Crystals that contain phosphorus: minimum direct gaps

Below are minimum direct gaps for 18 crystals that contain phosphorus. They come from calculations with SCAN, carried out in GPAW 26.7.0. All structures had first been relaxed using PBE. The mean atomic mass column comes from the formulas, not from the calculations.

| crystal | minimum direct gap (eV) | mean atomic mass (u) |
|---|---|---|
| Al3As2P (P3m1) | 2.52 | 43.6 |
| AlGa2P3 (Imm2) | 2.35 | 43.2 |
| Al6As5P (P31m) | 2.22 | 47.3 |
| GaAlP2 (R3m) | 2.15 | 39.7 |
| AlGa4P5 (Imm2) | 2.05 | 46.1 |
| Al2GaAs2P (Imm2) | 1.96 | 50.8 |
| Al2Ga3AsP4 (Imm2) | 1.68 | 46.2 |
| Ga4AsP3 (Cm) | 1.56 | 55.8 |
| Ga3AsP2 (Imm2) | 1.46 | 57.7 |
| AlGaInP3 (P3m1) | 1.36 | 50.7 |
| AlIn4P5 (Imm2) | 1.21 | 64.1 |
| LiPSe2 (Cc) | 1.16 | 49.0 |
| AlIn5P6 (P3m1) | 1.06 | 65.6 |
| BaCd2P2 (P-3m1) | 1.05 | 84.8 |
| AlP (R-3m) | 1.01 | 29.0 |
| Ga3As2P (P3m1) | 0.87 | 65.0 |
| GaInAsP (Pmm2) | 0.37 | 72.6 |
| GaInAsP (P3m1) | 0.36 | 72.6 |

The largest minimum direct gap in the table belongs to Al3As2P (2.52 eV), the smallest to GaInAsP (P3m1) (0.36 eV). On the whole, the minimum direct gap falls as the mean atomic mass rises: where the mean atomic mass is higher, the minimum direct gap is mostly smaller. For Al2GaAs2P and AlP the order is different: Al2GaAs2P has the higher mean atomic mass (50.8 u versus 29.0 u), while its minimum direct gap (1.96 eV) is larger than that of AlP (1.01 eV). Averaged over the 5 crystals that contain indium, the minimum direct gap is 0.87 eV. For the rest it is 1.70 eV.